Below are mean nearest-neighbour distance and density of states near the Fermi level of 13 crystals of space group P4/nmm, all computed with rev-vdW-DF2 in VASP.

```json
[
  {"crystal": "NiSe", "mean nearest-neighbour distance (Å)": 2.3632, "DOS within 0.2 eV of the Fermi level (states/eV per atom)": 1.135},
  {"crystal": "FeS", "mean nearest-neighbour distance (Å)": 2.1652, "DOS within 0.2 eV of the Fermi level (states/eV per atom)": 0.527},
  {"crystal": "CuO", "mean nearest-neighbour distance (Å)": 1.9460, "DOS within 0.2 eV of the Fermi level (states/eV per atom)": 0.491},
  {"crystal": "NbCrN", "mean nearest-neighbour distance (Å)": 2.0742, "DOS within 0.2 eV of the Fermi level (states/eV per atom)": 0.398},
  {"crystal": "P2Te", "mean nearest-neighbour distance (Å)": 2.4109, "DOS within 0.2 eV of the Fermi level (states/eV per atom)": 0.370},
  {"crystal": "Cd2TeSe", "mean nearest-neighbour distance (Å)": 2.8422, "DOS within 0.2 eV of the Fermi level (states/eV per atom)": 0.354},
  {"crystal": "CdCuO2", "mean nearest-neighbour distance (Å)": 2.0640, "DOS within 0.2 eV of the Fermi level (states/eV per atom)": 0.306},
  {"crystal": "AlCu", "mean nearest-neighbour distance (Å)": 2.5303, "DOS within 0.2 eV of the Fermi level (states/eV per atom)": 0.259},
  {"crystal": "CuPbO2", "mean nearest-neighbour distance (Å)": 2.0549, "DOS within 0.2 eV of the Fermi level (states/eV per atom)": 0.258},
  {"crystal": "CdSnS2", "mean nearest-neighbour distance (Å)": 2.6638, "DOS within 0.2 eV of the Fermi level (states/eV per atom)": 0.209},
  {"crystal": "CdSnO2", "mean nearest-neighbour distance (Å)": 2.2408, "DOS within 0.2 eV of the Fermi level (states/eV per atom)": 0.188},
  {"crystal": "Cd2SeS", "mean nearest-neighbour distance (Å)": 2.7236, "DOS within 0.2 eV of the Fermi level (states/eV per atom)": 0.177},
  {"crystal": "MgCdO2", "mean nearest-neighbour distance (Å)": 2.1264, "DOS within 0.2 eV of the Fermi level (states/eV per atom)": 0.125}
]
```

The highest density of states near the Fermi level belongs to NiSe (1.135 states/eV per atom), the lowest to MgCdO2 (0.125 states/eV per atom). Here density of states near the Fermi level says little about mean nearest-neighbour distance. Mean density of states near the Fermi level: 0.226 states/eV per atom for the 6 crystals that contain cadmium, 0.491 states/eV per atom for the rest.